Elastic constant C12, elastic constant C11 and shear modulus for crystals of space group Pm-3

This table lists elastic constant C12, elastic constant C11 and shear modulus for 17 crystals of space group Pm-3. All values were calculated with PET-OMAD-S in UPET.

| crystal | C12 (GPa) | C11 (GPa) | shear modulus (GPa) |
|---|---|---|---|
| Nb6AlPt | 99.5 | 289 | 63.61 |
| Ta6SnPb | 108.6 | 313 | 52.68 |
| GaMo6Sb | 121.9 | 449 | 124.30 |
| GaMo6P | 133.7 | 473 | 127.24 |
| Ta6AlPt | 107.4 | 369 | 86.80 |
| Nb6AlAs | 97.2 | 257 | 64.35 |
| AuIrMo6 | 163.1 | 461 | 93.20 |
| TiPtMo6 | 148.5 | 436 | 104.73 |
| PtRhMo6 | 167.7 | 458 | 91.57 |
| Mo6SnAs | 126.5 | 437 | 115.25 |
| Nb6SnPb | 107.1 | 241 | 45.12 |
| PtMo6Si | 143.0 | 494 | 133.32 |
| Mo6SnPb | 121.7 | 418 | 105.19 |
| V6SiAs | 116.0 | 328 | 95.57 |
| PtIrMo6 | 172.9 | 476 | 96.39 |
| InMo6As | 129.6 | 443 | 117.22 |
| AlPtW6 | 142.7 | 543 | 131.99 |

The elastic constants C11 mostly follow the elastic constants C12. A crystal with a higher elastic constant C12 usually has a higher elastic constant C11. Compare PtRhMo6 with AlPtW6. The elastic constant C12 of PtRhMo6, 167.7 GPa, is higher than the 142.7 GPa of AlPtW6. The elastic constant C11 of PtRhMo6, 458 GPa, is lower than the 543 GPa of AlPtW6. This goes against the tendency. The elastic constant C11 ranges from 241 GPa for Nb6SnPb to 543 GPa for AlPtW6.